Let's start with the table. It has 13 crystals of three elements, and the volume per atom, density and minimum direct gap for each come from calculations with PBE in Quantum ESPRESSO.

```
crystal,volume per atom (Å³),density (g/cm³),minimum direct gap (eV)
Y4GaN5 (R-3m),13.768,5.975,1.16
BaCu2Se2 (I4/mmm),21.881,6.411,0.45
GePb2Se3 (P-3m1),27.441,7.301,0.26
BaMg2As2 (P-3m1),27.471,4.059,1.35
Na2Hf2O5 (P4/mmm),14.367,6.202,2.58
Ba3BiN (P6_3/mmc),35.055,6.016,0.73
CaTiO3 (R3m),11.886,3.799,3.18
SiPbC2 (P-4m2),14.130,7.619,0.98
HfTi3O8 (C222),12.312,5.059,2.27
V2Ag4O7 (P-3m1),17.192,4.795,0.58
AlB2N3 (Cm),8.827,2.841,3.30
KBaI3 (R-3),53.949,3.430,4.11
Cs4PbBr6 (R-3c),45.446,4.047,3.91
```

The density spans from 2.841 g/cm³ for AlB2N3 up to 7.619 g/cm³ for SiPbC2. A crystal with a higher density here usually has a smaller minimum direct gap, though it isn't a strict rule.

Against the trend, Na2Hf2O5 has a higher density than V2Ag4O7, 6.202 g/cm³ against 4.795 g/cm³, and a minimum direct gap that is larger, 2.58 eV against 0.58 eV. Another case of the same kind is SiPbC2 next to BaCu2Se2. Here SiPbC2 sits at 7.619 g/cm³ in density and BaCu2Se2 at 6.411 g/cm³, so SiPbC2 is the one whose density is higher. Even so, SiPbC2 has a minimum direct gap of 0.98 eV, which is larger than the 0.45 eV of BaCu2Se2.